**Table of density of states near the Fermi level, mean nearest-neighbour distance, density and net spin moment per atom for crystals of space group Fm-3m**

The following 11 crystals of space group Fm-3m were calculated with r2SCAN. The program was the unnamed code. The table shows their density of states near the Fermi level, mean nearest-neighbour distance, density and net spin moment per atom.

```
crystal    DOS within 0.2 eV of the Fermi level (states/eV per atom)  mean nearest-neighbour distance (Å)  density (g/cm³)  net moment per atom (μB)
K2OsBr6                                                          0.6                                2.750              4.5                       0.2
AlFe6SnC2                                                        0.7                                2.080              7.4                       1.1
Ba2ZrRuO6                                                        0.3                                2.192              6.8                       0.2
MnFePd6                                                          0.6                                2.743             10.7                       1.2
Ni3Pd                                                            1.0                                2.487              9.9                       0.6
NaCa2OsO6                                                        0.3                                2.074              5.2                       0.1
Ni7Pd                                                            1.2                                2.510              9.6                       0.7
Ba2NaRuO6                                                        0.4                                2.123              5.9                       0.1
KCa2OsO6                                                         0.4                                2.130              4.6                       0.1
MnFeNi6                                                          0.4                                2.496              8.7                       1.4
MnFePt6                                                          0.7                                2.757             17.9                       1.2
```

The mean net spin moment per atom is 1.2 μB among the 4 crystals that contain iron. It is 0.3 μB among all other entries. Crystals with a higher density tend to have a larger net spin moment per atom as well. The rule is not strict. Compare Ba2NaRuO6 and K2OsBr6. The density of Ba2NaRuO6 is higher, at 5.9 g/cm³ against 4.5 g/cm³. Yet its net spin moment per atom is smaller: 0.1 μB against 0.2 μB. Ni3Pd and AlFe6SnC2 also run against the tendency. With 9.9 g/cm³, the density of Ni3Pd is higher than the 7.4 g/cm³ of AlFe6SnC2. The net spin moment per atom of Ni3Pd, at 0.6 μB, is smaller than that of AlFe6SnC2, at 1.1 μB.